# Table of maximum gap near the Fermi level, distance to the site's neighbours and change in volume per atom for point defects in crystals that contain aluminium

The table lists the maximum gap near the Fermi level, distance to the site's neighbours and change in volume per atom of 9 point defects in crystals that contain aluminium, calculated with PBEsol in VASP.

```
crystal	crystal structure	defect	max. gap near the Fermi level (eV)	mean distance to neighbours (Å)	change in volume (%)
AlGaAsP	Pmm2	25% Zn	0.86	2.3794	-0.7
Al2GaInN4	Pm	Si-doped, cell of 32 atoms	1.65	1.7771	-0.5
InAlN2	P3m1	12.5% Si	0.43	1.8302	-0.5
V3Al3N8	R3	Ga-doped, cell of 28 atoms	0.25	1.9238	0.6
AlGa2N3	P3m1	O-doped, cell of 48 atoms	2.02	1.9901	0.8
ScAl6GaN8	C2/m	12.5% C	2.23	2.0715	1.7
Ga3AlN4	P3m1	12.5% C	1.02	1.9986	1.8
Al2O3	R-3c	Er-doped, cell of 40 atoms	3.33	2.1726	3.7
Al2GaInO6	Cm	Cl-doped, cell of 30 atoms	2.34	2.4792	6.2
```

- In most cases, a crystal with a larger change in volume per atom also has a larger maximum gap near the Fermi level.
- Against this tendency, Ga-doped V3Al3N8 has a larger change in volume per atom than AlGaAsP with 25% Zn (0.6 % against -0.7 %) and still a smaller maximum gap near the Fermi level (0.25 eV against 0.86 eV).
- Grouping the crystals helps here: the 6 that contain nitrogen have a mean maximum gap near the Fermi level of 1.27 eV, the rest a mean of 2.18 eV.
- Er-doped Al2O3 has the largest maximum gap near the Fermi level in the table, 3.33 eV, and Ga-doped V3Al3N8 the smallest, 0.25 eV.